I calculated formation energy, volume per atom, minimum direct gap and effective electron mass for 7 crystals of three elements with PBE, using VASP 6.6.1. The results are collected in the table below.

| crystal | structure | formation energy (eV/atom) | volume per atom (Å³) | minimum direct gap (eV) | electron mass (mₑ) |
|---|---|---|---|---|---|
| Ag3AuCl4 | P-43m | -0.317 | 27.592 | 0.7 | 0.25 |
| InBN2 | I-42d | -0.226 | 9.815 | 1.8 | 0.30 |
| MgSO4 | Cmcm | -1.958 | 11.481 | 5.5 | 0.50 |
| PBrF4 | P4/nmm | -1.891 | 19.396 | 2.1 | 0.58 |
| HfSi3O8 | P2 | -2.720 | 8.928 | 4.8 | 0.90 |
| SrPb2Cl6 | I4/mmm | -1.463 | 34.547 | 2.0 | 1.02 |
| CaCO3 | R-3c | -2.308 | 12.713 | 5.1 | 1.81 |

Of all the crystals, InBN2 has the highest formation energy, at -0.226 eV/atom, and HfSi3O8 has the lowest, at -2.720 eV/atom. Sorting by formation energy shows a tendency: the crystals with a higher formation energy mostly have a smaller minimum direct gap. This does not hold for MgSO4 and HfSi3O8. Although MgSO4 has the higher formation energy (-1.958 eV/atom against -2.720 eV/atom), its minimum direct gap of 5.5 eV is larger than that of HfSi3O8, 4.8 eV.

I keep in mind that PBE usually gives slightly too large volumes and therefore slightly too low densities.